Below are 12 cadmium interstitials. Their defect formation energy and maximum gap near the Fermi level come from PBE calculations carried out in VASP 6.6.1.

```
crystal     crystal structure                             defect  defect formation energy (eV)  max. gap near the Fermi level (eV)
MgZn3Cd2O6                 C2  Cd interstitial, cell of 37 atoms                         2.678                                 0.3
Cd7Se2S5                  R3m  Cd interstitial, cell of 43 atoms                         2.146                                 0.3
CdHgSeS                   R3m  Cd interstitial, cell of 29 atoms                         1.039                                 0.4
Cd3SeS2                  P3m1  Cd interstitial, cell of 37 atoms                         1.794                                 0.4
MgZnCdO3                   Cm  Cd interstitial, cell of 37 atoms                         2.676                                 0.5
Al2CdSe4               spinel  Cd interstitial, cell of 29 atoms                         2.354                                 0.6
ZnCdSe2                   R3m  Cd interstitial, cell of 29 atoms                         2.005                                 0.7
CdS               zinc blende  Cd interstitial, cell of 33 atoms                         2.497                                 0.7
ZnCdSeS                  Pmm2  Cd interstitial, cell of 33 atoms                         2.679                                 0.8
Mg3CdTe4                P-43m  Cd interstitial, cell of 33 atoms                         1.697                                 0.9
Mg2CdO3                 I-4m2  Cd interstitial, cell of 31 atoms                         3.869                                 0.9
CdPtF6                    R-3  Cd interstitial, cell of 33 atoms                        -0.170                                 1.1
```

In this table, the defect formation energy and the maximum gap near the Fermi level show no clear relation. All defects here carry no charge. Their energies assume that atoms are exchanged with the pure elements.